We calculated the elastic constant C11 and density of 7 crystals of three elements with AM05+U as implemented in VASP 6.6.1, and the table that follows reports the values obtained.

```
crystal,C11 (GPa),density (g/cm³)
CaTiO3 (cubic perovskite),355,3.9
SrTiO3 (cubic perovskite),337,5.1
ScNiSb (half-Heusler),218,7.0
LuNiSb (half-Heusler),214,10.2
YNiSb (half-Heusler),209,7.4
Sr3NiO4 (Pm-3m),198,5.2
NbAg3S4 (P-43m),64,4.3
```

Of all the crystals listed, CaTiO3 shows the highest elastic constant C11 (355 GPa) and NbAg3S4 the lowest (64 GPa). No evident connection between the elastic constant C11 and the density can be read from the table. For ScNiSb the elastic constant C11 is 218 GPa and for LuNiSb it is 214 GPa, so the two hardly differ, yet the density amounts to 7.0 g/cm³ in the first case and 10.2 g/cm³ in the second. Averaged over the 3 crystals that contain oxygen, the elastic constant C11 comes to 297 GPa, compared with 176 GPa for the others.